Computed formation energy and elastic constant C11 of crystals that contain indium

Below are 9 crystals that contain indium. Their formation energy and elastic constant C11 come from MACE-MPA-0+D3(BJ) calculations carried out in MACE.

```
crystal           formation energy (eV/atom)  C11 (GPa)
AlIn3O6 (R3)                           -2.12      309.5
Y2Al2InN5 (R3m)                        -1.07      302.4
ScInO3 (P3m1)                          -2.57      225.0
AlGaIn3N5 (R3m)                        -0.36      206.4
ScInN2 (P3m1)                          -0.90      193.6
In5SbAs4 (R3m)                         -0.14       84.5
AlGaIn3Sb5 (R3m)                       -0.05       79.7
In2SeS (P-3m1)                         -0.55       73.7
GaIn3Te4 (P3m1)                        -0.28       52.2
```

The highest formation energy belongs to AlGaIn3Sb5, at -0.05 eV/atom. The lowest belongs to ScInO3, at -2.57 eV/atom. Comparing any two crystals, the one with the higher formation energy usually has the lower elastic constant C11.

In5SbAs4 and In2SeS go against this tendency: In5SbAs4 has the higher formation energy (-0.14 eV/atom against -0.55 eV/atom), yet its elastic constant C11, 84.5 GPa, is higher than that of In2SeS, 73.7 GPa. A mean formation energy of -0.23 eV/atom holds for the 3 crystals that contain gallium, against -1.23 eV/atom for the rest.